### Table of distance to the site's neighbours and substitution energy for point defects in crystals that contain phosphorus

This table gives the distance to the site's neighbours and substitution energy of 9 point defects in crystals that contain phosphorus. All values were calculated with PBE using the unnamed plane-wave code.

| crystal | crystal structure | defect | mean distance to neighbours (Å) | substitution energy (eV) |
|---|---|---|---|---|
| TiPN3 | Amm2 | C-doped, cell of 30 atoms | 1.7087 | 3.4 |
| Nb4PC2S | P-6m2 | B-doped, +2.4% biaxial strain in the (0001) plane, cell of 32 atoms | 2.2888 | -0.3 |
| AlB2P3 | Cmc2_1 | Si-doped, cell of 72 atoms | 2.3118 | 1.4 |
| AlGaIn2P4 | P3m1 | Si-doped, cell of 32 atoms | 2.3703 | 1.7 |
| Ga4SbAsP2 | Amm2 | Si-doped, cell of 32 atoms | 2.4415 | 1.1 |
| TaNb2P3 | P-6m2 | V-doped, cell of 24 atoms | 2.4807 | 0.6 |
| NaSrIn3P4 | P-43m | Mg-doped, cell of 36 atoms | 2.5009 | -0.9 |
| Ga4Sb2AsP | Pm | Se-doped, cell of 32 atoms | 2.6237 | 0.2 |
| GaP | wurtzite | Pb-doped, cell of 36 atoms | 2.6699 | 2.2 |

In this table I see no clear relation between the distance to the site's neighbours and the substitution energy. Of the crystals in the table, C-doped TiPN3 has the highest substitution energy (3.4 eV) and Mg-doped NaSrIn3P4 the lowest (-0.9 eV).

Each defect is neutral. Atoms added or removed are exchanged with the pure elements, and the energies are given on that basis.